**Crystals that contain oxygen: densities of states near the Fermi level**

For 12 crystals that contain oxygen, we calculated the densities of states near the Fermi level with rSCAN in VASP, and the results are listed in the table. The crystal structures were relaxed beforehand with a different method, PBEsol. The mean atomic mass follows from the formula of each crystal and was not calculated.

```
crystal    structure  DOS within 0.2 eV of the Fermi level (states/eV per atom)  mean atomic mass (u)
AgPt2BiO4     I4/mmm                                                       1.00                 96.38
TiNbO4          Cmmm                                                       0.55                 34.13
BaSrRu2O6       Amm2                                                       0.54                 52.31
La2NbZnO6     P4/mmm                                                       0.38                 53.21
NbSnPb2O6     P4/mmm                                                       0.36                 72.20
V2GaAgO6      P4/mmm                                                       0.31                 37.55
TiTaPb2O6     P4/mmm                                                       0.29                 73.92
Sr2ZrNbO6     P4/mmm                                                       0.21                 45.54
CdCuO2        P2_1/m                                                       0.18                 51.99
SrMn2PbO6      Fm-3m                                                       0.18                 50.07
TaPb2BiO6     P4/mmm                                                       0.18                 90.03
La2AlRuO6     P4/mmm                                                       0.17                 50.19
```

If you look for a link between density of states near the Fermi level and mean atomic mass in these data, you will not find a clear one. Of all the crystals listed, AgPt2BiO4 has the highest density of states near the Fermi level (1.00 states/eV per atom) and La2AlRuO6 the lowest (0.17 states/eV per atom).